To get a feel for how such data can be read, we start from a table of 9 crystals of space group Pnma. Their maximum atomic spin moment, formation energy, band gap on the k-point mesh and volume per atom were calculated with PBE+U in VASP 6.6.1. A gap below 0.1 eV counts as zero.

```
crystal    max. spin moment of an atom (μB)  formation energy (eV/atom)  gap on the k-point mesh (eV)  volume per atom (Å³)
BaGdZn                                  7.1                      −0.019                           0.0                 33.43
EuMgTl                                  6.8                      −0.303                           0.0                 30.28
EuCdPd                                  6.7                      −0.586                           0.0                 24.79
GaCdCoO4                                0.0                      −1.614                           1.6                 10.20
CsRbMn2O3                               4.4                      −1.633                           0.7                 24.44
MgCrCuO4                                1.9                      −1.904                           0.0                 11.06
LiMnCO4                                 3.9                      −2.082                           1.3                 11.92
TiMnTlO4                                3.9                      −2.386                           1.4                 14.26
GdSeClO3                                6.8                      −2.464                           4.4                 19.96
```

Of all the crystals listed, BaGdZn has the highest formation energy (−0.019 eV/atom) and GdSeClO3 the lowest (−2.464 eV/atom). As a rule of thumb for this table, a larger band gap on the k-point mesh mostly comes with a lower formation energy, even if not every pair of crystals follows it. An exception can be found in GaCdCoO4 and MgCrCuO4. With 1.6 eV, GaCdCoO4 has a larger band gap on the k-point mesh than MgCrCuO4 with 0.0 eV, yet its formation energy (−1.614 eV/atom) is higher than the formation energy of MgCrCuO4 (−1.904 eV/atom). The mean formation energy is −2.014 eV/atom for the 6 crystals that contain oxygen and −0.303 eV/atom for the crystals that remain.